### Calculated change in volume per atom and distance to the site's neighbours for point defects in crystals that contain arsenic

The table below lists the change in volume per atom and distance to the site's neighbours of 11 point defects in crystals that contain arsenic, calculated with MACE-MPA-0 in MACE.

| crystal | crystal structure | defect | change in volume (%) | mean distance to neighbours (Å) |
|---|---|---|---|---|
| Al2In2Sb3As | Pmm2 | 12.5% Ti | -0.730 | 2.715 |
| GaInAs2 | R3m | 14.3% Zn, −1% biaxial strain in the (0001) plane | -0.937 | 2.450 |
| FeAs2 | Pnnm | S-doped, cell of 24 atoms | -0.306 | 2.343 |
| NaScAg2As2 | P-62m | Hf-doped, cell of 36 atoms | -0.211 | 3.219 |
| NiAs2 | Pnnm | 12.5% Al | 3.026 | 2.559 |
| In3As2P | I-4m2 | 16.7% Pb, −1.5% biaxial strain in the (001) plane | 2.693 | 2.770 |
| Ga4InAs4P | Cm | 25% Zn | 0.447 | 2.449 |
| Al3AsP2 | C222 | Cd-doped, cell of 24 atoms | 2.590 | 2.583 |
| Cu3AsS4 | Pmn2_1 | Pd-doped, cell of 32 atoms | 0.919 | 2.401 |
| Mg2CdAs2 | P-4m2 | 25% Ag | -0.493 | 3.104 |
| Ga3SbAs2 | P3m1 | Te-doped, cell of 36 atoms | 0.129 | 2.722 |

Within this set, the distance to the site's neighbours does not follow the change in volume per atom in any clear way. The change in volume per atom is largest for NiAs2 with 12.5% Al and smallest for GaInAs2 with 14.3% Zn, at 3.026 % and -0.937 % respectively. For the 3 entries that contain phosphorus, the change in volume per atom averages 1.910 %. For all other entries it averages 0.175 %.